# Band gap, electron affinity, mean nearest-neighbour distance and ionisation energy for films with (110) faces that contain arsenic

The table lists 10 films with (110) faces that contain arsenic with their band gap, electron affinity, mean nearest-neighbour distance and ionisation energy, calculated with PBEsol in Quantum ESPRESSO.

| crystal | crystal structure | film | band gap (eV) | electron affinity (eV) | mean nearest-neighbour distance (Å) | ionisation energy (eV) |
|---|---|---|---|---|---|---|
| In2SbAs(110) | – | 9 Å, Sb at the surface | 0.60 | 3.9 | 2.65 | 4.5 |
| Al7Sb2As5(110) | – | 14 Å, Sb at the surface | 0.22 | 4.5 | 2.46 | 4.7 |
| In2AsN(110) | – | 9 Å, N at the surface | 0.15 | 4.7 | 2.29 | 4.8 |
| InAs(110) | – | 13 Å, As at the surface | 0.54 | 4.3 | 2.62 | 4.8 |
| In2AsP(110) | – | 8 Å, As at the surface | 1.09 | 3.8 | 2.54 | 4.9 |
| Ga2InAs3(110) | Cmc2_1 | 12.0 Å | 0.92 | 4.0 | 2.46 | 5.0 |
| In3As2P(110) | – | 13 Å, P at the surface | 0.55 | 4.4 | 2.58 | 5.0 |
| AlAs(110) | – | 8 Å, As at the surface | 1.04 | 4.3 | 2.44 | 5.4 |
| Cd2As2O7(110) | C2/m | 5.5 Å | 2.06 | 5.4 | 1.81 | 7.5 |
| ScAsO4(110) | I4_1/amd | 7.1 Å | 3.18 | 4.6 | 1.79 | 7.8 |

A larger band gap tends to go with a higher ionisation energy, though not in every case. An exception is In2SbAs(110): its band gap is larger than that of In2AsN(110) (0.60 eV against 0.15 eV), yet its ionisation energy is lower (4.5 eV against 4.8 eV). Band gap: maximum for ScAsO4(110) (3.18 eV), minimum for In2AsN(110) (0.15 eV). Averaged over the 6 crystals that contain indium, the band gap is 0.64 eV. Over the remaining crystals it is 1.62 eV.